Calculations with rVV10 in VASP provided the band gaps of 6 crystals of space group R3m, which are presented in the following table. Prior to these calculations, all structures were relaxed with PBEsol. It should be added that the mean atomic mass follows from the formula alone and is not an outcome of the calculations.

```
crystal    band gap (eV)  mean atomic mass (u)
Al4GaP5              1.6                    33
TiSiC2               1.3                    25
TaWCN                0.0                    98
Al4GaAs5             1.1                    55
Al4GaSb5             0.6                    79
Si3Ge5Sn2            0.0                    68
```

The data suggest an inverse tendency: where the mean atomic mass is higher, the band gap is usually smaller. Al4GaP5 and TiSiC2 go against this tendency. Al4GaP5 has the higher mean atomic mass of the two (33 u against 25 u). Yet its band gap is larger: 1.6 eV against 1.3 eV.